## Crystals that contain gallium: transverse speed of sound, elastic constant C13, band gap and shear modulus

We collect here the transverse speed of sound, elastic constant C13, band gap and shear modulus of 6 crystals that contain gallium. PBE calculations in VASP provide every value.

| crystal | transverse speed of sound (km/s) | C13 (GPa) | band gap (eV) | shear modulus (GPa) |
|---|---|---|---|---|
| GaAlSb2 (R3m) | 2.482 | 22.8 | 0.15 | 28.9 |
| Mn6Ga2CN (P4/mmm) | 4.077 | 107.6 | 0.00 | 125.4 |
| Ga2CO (P3m1) | 3.268 | 67.3 | 0.00 | 57.9 |
| Ga2In3Sb2As3 (R3m) | 2.156 | 24.2 | 0.00 | 24.6 |
| Al2Ga4As3P3 (P3m1) | 3.293 | 29.7 | 0.81 | 43.9 |
| ZnGaInTe4 (I-4) | 1.723 | 17.7 | 0.88 | 16.1 |

The table shows a tendency for the band gap to decrease as the elastic constant C13 increases. One exception involves Al2Ga4As3P3 and GaAlSb2. Although Al2Ga4As3P3 has the higher elastic constant C13, with 29.7 GPa against 22.8 GPa, its band gap of 0.81 eV is larger than that of GaAlSb2, 0.15 eV.